Given: the mean nearest-neighbour distance and maximum atomic spin moment of 8 films with (100) faces, as calculated with PBE in GPAW.

| crystal | crystal structure | film | mean nearest-neighbour distance (Å) | max. spin moment of an atom (μB) |
|---|---|---|---|---|
| MnP(100) | Pnma | 7.8 Å | 2.2942 | 2.444 |
| MnGaGe(100) | P4/nmm | 5.9 Å | 2.5188 | 2.855 |
| FeCoB2(100) | Pmn2_1 | 4.5 Å | 1.9438 | 1.929 |
| LiFeAs(100) | P4/nmm | 7.6 Å | 2.4216 | 2.104 |
| Fe2As(100) | P4/nmm | 5.5 Å | 2.4499 | 2.539 |
| TiVO4(100) | I-4m2 | 5.7 Å | 1.8526 | 0.833 |
| Mn2Al5(100) | P4/mbm | 8.8 Å | 2.5895 | 2.787 |
| Mn3P2Te(100) | – | 8 Å, Te at the surface | 2.3676 | 2.795 |

As a tendency, the mean nearest-neighbour distance is larger where the maximum atomic spin moment is larger. Compare Mn3P2Te(100) and Fe2As(100): Mn3P2Te(100) has the larger maximum atomic spin moment (2.795 μB, 2.539 μB), but the smaller mean nearest-neighbour distance (2.3676 Å, 2.4499 Å).

The 4 crystals that contain manganese have a mean maximum atomic spin moment of 2.720 μB, the others one of 1.851 μB. The maximum atomic spin moment ranges from 0.833 μB for TiVO4(100) to 2.855 μB for MnGaGe(100).